Calculated densities of states near the Fermi level of 14 crystals that contain nickel are given below. Method: WC. Program: GPAW 26.7.0. All crystal structures come from a prior relaxation with PBE. Mean atomic mass: from the formula, not from the calculations.

| crystal | DOS within 0.2 eV of the Fermi level (states/eV per atom) | mean atomic mass (u) |
|---|---|---|
| NiSi2 (fluorite) | 0.31 | 38 |
| Co3NiB2 (Fmm2) | 1.20 | 43 |
| ZnAlNi6C2 (P4/mmm) | 0.53 | 47 |
| CoNiSi (half-Heusler) | 1.55 | 49 |
| AlCdNi6C2 (P4/mmm) | 0.55 | 52 |
| YAlNi (P-62m) | 0.77 | 58 |
| ZrAlNi (P-62m) | 0.53 | 59 |
| Ni2Pd2Si3Ge (Pm) | 0.34 | 61 |
| NiCu6 (C2/m) | 0.43 | 63 |
| Al2Ni2CuPt (P4mm) | 0.45 | 72 |
| Ni2Pd2PtSi3 (Pm) | 0.46 | 76 |
| Al2Ni2PtRu (P4mm) | 0.90 | 78 |
| Ni2Ru3 (Immm) | 1.40 | 84 |
| In2NiCuAg4 (Pmm2) | 0.40 | 98 |

Of the crystals listed, CoNiSi has the highest density of states near the Fermi level and NiSi2 the lowest. Density of states near the Fermi level and mean atomic mass show no clear relation in this table.